# Computed band gaps of crystals that contain germanium

The following band gaps of 6 crystals that contain germanium were calculated with PySCF at the PBEsol+D3 level. All crystal structures are those relaxed with PBE before the present runs. The mean atomic mass is not a calculated result but follows from the formula.

| crystal | structure | band gap (eV) | mean atomic mass (u) |
|---|---|---|---|
| ZnGeCl6 | R-3 | 1.292 | 43.84 |
| Si3Ge3N8 | R-3m | 1.524 | 29.59 |
| Ge3N4 | Fd-3m | 1.908 | 39.13 |
| SiGe5N8 | R-3m | 1.996 | 35.95 |
| Si5GeN8 | R-3m | 2.284 | 23.22 |
| SiGeO4 | Cmmm | 2.490 | 27.45 |

The band gap ranges from 1.292 eV for ZnGeCl6 to 2.490 eV for SiGeO4. Crystals with a larger band gap mostly have a lower mean atomic mass, though not without exception. Compare Ge3N4 with Si3Ge3N8: the band gap is 1.908 eV against 1.524 eV, while the mean atomic mass is 39.13 u against 29.59 u, so the mean atomic mass of Ge3N4 is higher despite its larger band gap. Band gaps calculated with PBEsol+D3 are usually smaller than measured ones.